### Table of ionisation energy, band gap and electron affinity for films with (111) faces

The values in the following table are ionisation energy, band gap and electron affinity for 6 films with (111) faces, all computed with HSE06+D3(BJ) in VASP. The crystal structures had been relaxed with PBEsol before these calculations.

| crystal | crystal structure | film | ionisation energy (eV) | band gap (eV) | electron affinity (eV) |
|---|---|---|---|---|---|
| Ag8SO3(111) | – | 11 Å, S at the surface | 5.943 | 1.8 | 4.19 |
| Ag8SeO3(111) | – | 11 Å, Se at the surface | 5.858 | 1.8 | 4.10 |
| Ag2O(111) | – | 11 Å, O at the surface | 5.731 | 1.5 | 4.24 |
| Mg2Ge(111) | antifluorite | 11.0 Å | 3.523 | 1.0 | 2.57 |
| Cs2SnI6(111) | Fm-3m | 20.0 Å | 6.267 | 0.9 | 5.33 |
| Cs2GeI6(111) | Fm-3m | 6.5 Å | 6.162 | 0.6 | 5.53 |

There is a tendency for ionisation energy and electron affinity to go up together, with some exceptions. Ag8SO3(111) and Ag2O(111) go against this tendency. Ag8SO3(111) has the higher ionisation energy (5.943 eV against 5.731 eV), yet its electron affinity is smaller (4.19 eV against 4.24 eV). Of all entries, Cs2SnI6(111) shows the highest ionisation energy (6.267 eV) and Mg2Ge(111) the lowest (3.523 eV).